Below you find the lattice parameter a, density of states near the Fermi level and density for 13 crystals of the Cu3Au type. The numbers are calculated values. We used LDA in GPAW 26.7.0.

```
crystal,a (Å),DOS within 0.2 eV of the Fermi level (states/eV per atom),density (g/cm³)
YAl3,4.1860,0.3,3.845
LuGa3,4.0900,0.4,9.323
ScGa3,4.0071,0.4,6.559
YGa3,4.1632,0.4,6.859
YIn3,4.4996,0.5,7.899
NaPb3,4.7792,0.5,9.806
Ga3Rh,3.8590,0.6,9.018
BaIn3,4.8410,0.6,7.052
ZrIr3,3.9016,0.7,18.672
HgSb3,4.6496,0.7,9.348
Ni3Sb,3.6374,0.8,10.276
HgPt3,3.9740,0.9,20.793
Pd3Ru,3.8131,1.5,12.589
```

In most cases a higher density goes with a higher density of states near the Fermi level. Compare LuGa3 with BaIn3. The density is 9.323 g/cm³ for LuGa3 and 7.052 g/cm³ for BaIn3. By the tendency, you would expect the opposite of what we find: the density of states near the Fermi level of LuGa3 is lower, 0.4 states/eV per atom against 0.6 states/eV per atom.

The same happens with NaPb3 and Ga3Rh. NaPb3 has a higher density than Ga3Rh (9.806 g/cm³ vs. 9.018 g/cm³). But the density of states near the Fermi level of NaPb3 is lower: 0.5 states/eV per atom vs. 0.6 states/eV per atom. Here is a group series: YAl3 0.3 states/eV per atom, YGa3 0.4 states/eV per atom, YIn3 0.5 states/eV per atom. Only one element is swapped, each time for the next one down. The density of states near the Fermi level increases at each step.